# Results for films that contain carbon: mean nearest-neighbour distance and work function

We calculated the mean nearest-neighbour distance and work function of 7 films that contain carbon with PBE as implemented in VASP 6.6.1, and the values are collected in the table.

```
crystal        crystal structure                     film  mean nearest-neighbour distance (Å)  work function (eV)
Hf4CN(100)                  Cmmm                   15.2 Å                               2.2390                3.58
Ti2SnC(11-20)           P6_3/mmc                    7.9 Å                               2.2710                3.70
TiTa2C3(001)                Immm                   14.1 Å                               2.1747                4.02
HfSiC2(10-10)             P6_3mc                   14.6 Å                               1.9359                4.29
SiC(010)                      Cm                    4.2 Å                               1.6817                4.35
MoSiC2(11-20)                R3m                    6.2 Å                               1.8826                4.56
La2GeC3(001)                   –  13 Å, Ge at the surface                               1.9265                4.99
```

With 4.99 eV, La2GeC3(001) showed the largest work function of all entries. At the other end, the work function of Hf4CN(100) was 3.58 eV. In most cases, a larger mean nearest-neighbour distance was accompanied by a smaller work function. Compared with SiC(010), La2GeC3(001) had a larger mean nearest-neighbour distance (1.9265 Å against 1.6817 Å) but a larger work function (4.99 eV against 4.35 eV), contrary to the trend.